Results for crystals of space group P2_1/c: band gaps

For 6 crystals of space group P2_1/c, the table gives the band gaps calculated with r2SCAN+D3(BJ) in GPAW 26.7.0. Structures used here come from an earlier relaxation with PBE+D3(BJ). The column for mean atomic mass is derived from the formula alone.

| crystal | band gap (eV) | mean atomic mass (u) |
|---|---|---|
| AlH3O3 | 6.37 | 11.1 |
| InH3O3 | 3.56 | 23.7 |
| SiS2 | 3.28 | 30.7 |
| LiAuI4 | 0.62 | 118.6 |
| AgF2 | 0.00 | 48.6 |
| Au3F8 | 0.00 | 67.5 |

Crystals with a higher mean atomic mass mostly have a smaller band gap. Against the tendency, LiAuI4 has a higher mean atomic mass than AgF2 (118.6 u against 48.6 u) and still a band gap that is larger, 0.62 eV against 0.00 eV.